Listed below are 14 crystals of space group C2/m with their minimum optical phonon frequency, Young's modulus, density and mean nearest-neighbour distance. These are calculated values, obtained with PBE+D3(BJ) in VASP.

| crystal | min. optical phonon at Γ (cm⁻¹) | Young's modulus (GPa) | density (g/cm³) | mean nearest-neighbour distance (Å) |
|---|---|---|---|---|
| CdHgI4 | 30.19 | 18.97 | 6.3 | 3.01 |
| LiBiI4 | 39.34 | 21.38 | 5.5 | 3.00 |
| LiAsI4 | 45.00 | 26.07 | 5.1 | 2.88 |
| LiBiBr4 | 49.02 | 20.84 | 5.0 | 2.78 |
| AsPTe3 | 49.59 | 63.91 | 6.2 | 2.69 |
| ZnCdBr4 | 52.37 | 26.83 | 5.1 | 2.67 |
| LiBiCl4 | 65.32 | 21.54 | 3.9 | 2.63 |
| Zr3Se4S2 | 65.46 | 64.24 | 5.1 | 2.61 |
| InS | 53.81 | 49.76 | 5.3 | 2.55 |
| As2Se3 | 53.52 | 61.40 | 5.6 | 2.54 |
| ZrHf2S6 | 55.74 | 69.31 | 5.5 | 2.54 |
| ZrHf4S10 | 49.71 | 69.06 | 5.8 | 2.54 |
| CaMg2Cl6 | 58.05 | 29.46 | 2.3 | 2.52 |
| ZnCdCl4 | 55.89 | 29.02 | 3.8 | 2.51 |

In the table, ZrHf2S6 has the highest Young's modulus and CdHgI4 the lowest Young's modulus, with values of 69.31 GPa and 18.97 GPa respectively. The mean nearest-neighbour distance and the Young's modulus tend to move in opposite directions: crystals with a larger mean nearest-neighbour distance mostly show a lower Young's modulus. This does not hold for Zr3Se4S2 and ZnCdCl4. The mean nearest-neighbour distance of Zr3Se4S2 is larger, at 2.61 Å against 2.51 Å, but its Young's modulus is higher, at 64.24 GPa against 29.02 GPa. The 3 crystals that contain zirconium have a mean Young's modulus of 67.54 GPa, the others one of 33.56 GPa. The Young's modulus shows no steady trend down the group in the series LiBiCl4 21.54 GPa, LiBiBr4 20.84 GPa, LiBiI4 21.38 GPa.